The following 6 point defects in crystals that contain oxygen were calculated with LDA in VASP, and the table reports their density of states near the Fermi level and change in volume per atom.

```
crystal	crystal structure	defect	DOS within 0.4 eV of the Fermi level (states/eV per atom)	change in volume (%)
RuO2	rutile	25% Co	0.59	-4.45
VO2	P4_2/mnm	N-doped, cell of 24 atoms	0.69	0.37
GeFe2O4	spinel	Sb-doped, cell of 28 atoms	0.54	3.31
Ir3RuO8	C2/m	12.5% N	0.42	0.06
HfMoCO	P3m1	11.1% Nb	0.42	-0.44
CuO	P4_2/mmc	6.25% N	0.53	-0.38
```

The densities of states near the Fermi level and changes in volume per atom listed here do not follow each other in any evident way. Among the crystals listed, Sb-doped GeFe2O4 has the largest change in volume per atom, at 3.31 %, while RuO2 with 25% Co has the smallest, at -4.45 %.